## Crystals that contain cobalt: shear modulus, elastic constant C44, bulk modulus and longitudinal speed of sound

This table summarizes shear modulus, elastic constant C44, bulk modulus and longitudinal speed of sound of 7 crystals that contain cobalt, as computed at the EAM level with LAMMPS 22 Jul 2025.

```
crystal	shear modulus (GPa)	C44 (GPa)	bulk modulus (GPa)	longitudinal speed of sound (km/s)
TiTaCo (P3m1)	30	33.5	143.06	4.23
CoPt (P4/mmm)	67	97.5	236.34	4.46
Co3NiPt (P3m1)	32	37.5	181.29	4.47
CoNiPdPt (P4mm)	60	90.3	195.62	4.52
Fe2CoNi2 (R3m)	54	47.7	152.09	5.13
Co3Cu (P-6m2)	64	57.2	164.10	5.31
Co5Ni2Cu (P3m1)	68	58.3	168.23	5.41
```

The highest elastic constant C44 in the table belongs to CoPt (97.5 GPa), the lowest to TiTaCo (33.5 GPa). Crystals with a higher elastic constant C44 tend to have a higher shear modulus as well. An exception is CoPt, whose elastic constant C44 of 97.5 GPa exceeds that of Co5Ni2Cu (58.3 GPa), yet whose shear modulus (67 GPa) is lower than that of Co5Ni2Cu (68 GPa). Crystals that contain platinum (3 in total) have a mean elastic constant C44 of 75.1 GPa, against 49.2 GPa for the others.